## Crystals that contain hafnium: density, mean nearest-neighbour distance and formation energy

r2SCAN+rVV10 calculations in the unnamed code supplied the density, mean nearest-neighbour distance and formation energy of the 10 crystals that contain hafnium in the following table.

| crystal | density (g/cm³) | mean nearest-neighbour distance (Å) | formation energy (eV/atom) |
|---|---|---|---|
| Hf2TiC3 (I4/mmm) | 10.4 | 2.2183 | -1.073 |
| SrHf3O6 (P4/mmm) | 8.8 | 2.1903 | -2.923 |
| HfPdTe4 (P2/m) | 7.7 | 2.7680 | -0.556 |
| Ba2HfTiO6 (Fm-3m) | 7.4 | 2.1728 | -3.608 |
| HfTiSn2O6 (Pmm2) | 7.0 | 1.9931 | -2.606 |
| Sr2HfSnO6 (P4/mmm) | 7.0 | 2.1977 | -3.111 |
| Sr2HfNbO6 (P4/mmm) | 6.7 | 2.1942 | -3.390 |
| HfGaP2F (P-6m2) | 5.8 | 2.3219 | -1.126 |
| Hf3MoS8 (P-3m1) | 5.8 | 2.5109 | -1.550 |
| Hf3TiS8 (P-3m1) | 5.4 | 2.5140 | -1.796 |

The highest formation energy belongs to HfPdTe4 (-0.556 eV/atom) and the lowest to Ba2HfTiO6 (-3.608 eV/atom). The mean nearest-neighbour distance and the formation energy broadly go together: crystals whose mean nearest-neighbour distance is larger mostly have a higher formation energy. Sr2HfNbO6 and HfTiSn2O6 do not fit the pattern. With 2.1942 Å, Sr2HfNbO6 has a larger mean nearest-neighbour distance than HfTiSn2O6 with 1.9931 Å, yet the formation energy of Sr2HfNbO6 (-3.390 eV/atom) is lower than that of HfTiSn2O6 (-2.606 eV/atom). The mean nearest-neighbour distance hardly separates Hf2TiC3 (2.2183 Å) from Sr2HfSnO6 (2.1977 Å), yet the formation energy does, at -1.073 eV/atom and -3.111 eV/atom. A mean formation energy of -3.128 eV/atom is found for the 5 crystals that contain oxygen, and of -1.220 eV/atom for the rest.